The values in the table are not measured but calculated: mean nearest-neighbour distance and density for 15 crystals that contain nickel, obtained with LDA in SIESTA 5.4.2. The mean atomic mass is not a result of the calculations. It follows directly from the chemical formula.

| crystal | structure | mean nearest-neighbour distance (Å) | mean atomic mass (u) | density (g/cm³) |
|---|---|---|---|---|
| Y3Al3NiPd2 | P-6 | 2.6868 | 68.80 | 6.2 |
| Ni4CuAgSnSb | I-4m2 | 2.5455 | 80.83 | 10.1 |
| BaNi2As2 | I4/mmm | 2.5309 | 80.91 | 7.2 |
| HfNi2 | cubic Laves | 2.5238 | 98.63 | 12.8 |
| Al3NiCuPt | P4mm | 2.5150 | 66.38 | 8.8 |
| Al4Ni2W3 | C222 | 2.5083 | 86.31 | 10.5 |
| AlNi3 | Pmmn | 2.4376 | 50.77 | 7.9 |
| Ni3Si | Cu3Au type | 2.4229 | 51.04 | 8.4 |
| NiSbS | P2_13 | 2.3733 | 70.84 | 7.2 |
| CoNiMo2Si2 | R-3m | 2.3608 | 60.95 | 7.2 |
| NiIrSi4 | C2/m | 2.3424 | 60.54 | 7.2 |
| HfFeNiSi2 | Cccm | 2.3248 | 69.84 | 9.0 |
| Ni3S2 | R32 | 2.1980 | 48.04 | 6.4 |
| Ni3S4 | Fd-3m | 2.1661 | 43.47 | 5.1 |
| NiAsO3 | R3m | 1.8728 | 36.32 | 5.6 |

On the whole, a larger mean nearest-neighbour distance goes with a higher mean atomic mass in this table. Check Y3Al3NiPd2 and Al4Ni2W3 for yourself. Y3Al3NiPd2 has the larger mean nearest-neighbour distance (2.6868 Å, against 2.5083 Å for Al4Ni2W3), yet its mean atomic mass (68.80 u) is lower than that of Al4Ni2W3 (86.31 u).